### Volume per atom and net spin moment per atom of crystals of space group C2/m

For 7 crystals of space group C2/m, the volume per atom and net spin moment per atom were obtained from LDA calculations carried out with CP2K 2026.2, and the results are collected in the following table. The mean atomic mass is obtained from the formula, not from the computational results.

```
crystal       volume per atom (Å³)  net moment per atom (μB)  mean atomic mass (u)
AlInCu2Sn2O8                11.555                      0.00                 45.31
NiPS3                       16.963                      0.00                 37.17
CrAsSe3                     21.347                      0.53                 72.77
CrPSe4                      21.948                      0.49                 66.48
MnSbSe2I                    25.331                      1.00                 92.31
CrPTe3                      25.904                      0.55                 93.15
MnI2                        30.891                      0.00                102.91
```

A larger volume per atom is usually accompanied by a higher mean atomic mass in this table. Not every pair follows the trend. NiPS3, whose volume per atom is larger than that of AlInCu2Sn2O8 (16.963 Å³ versus 11.555 Å³), has a mean atomic mass of 37.17 u, which is lower than the 45.31 u found for AlInCu2Sn2O8. Of all the entries, MnI2 shows the largest volume per atom (30.891 Å³) and AlInCu2Sn2O8 the smallest (11.555 Å³).